The table lists 11 crystals of space group P-62m that contain gallium with their volume per atom and lattice parameter c. All values were calculated with SevenNet-0 in SevenNet 0.13.0.

```
crystal	volume per atom (Å³)	c (Å)
LaMgGa	25.6	4.65
GdMgGa	23.3	4.43
YMgGa	22.8	4.41
YGaPb	25.1	4.25
Zr3Ga2Cu4	16.2	4.04
Zr6Ga2Pt	20.9	3.59
ZnGaAu	17.6	3.53
Zr6Ga2Co	20.1	3.38
Zr6Ga2Ag	21.2	3.37
TiGaNi	14.0	3.18
MgGaAu	18.1	3.13
```

- Crystals with a larger lattice parameter c tend to have a larger volume per atom as well. The rule is not strict.
- Zr3Ga2Cu4 and Zr6Ga2Ag break the pattern. With 4.04 Å against 3.37 Å, Zr3Ga2Cu4 has the larger lattice parameter c. Its volume per atom of 16.2 Å³ is smaller than the 21.2 Å³ of Zr6Ga2Ag.
- The lattice parameter c ranges from 3.13 Å for MgGaAu to 4.65 Å for LaMgGa.
- Split the table in two. The 4 crystals that contain magnesium have a mean lattice parameter c of 4.16 Å. The others have a mean of 3.62 Å.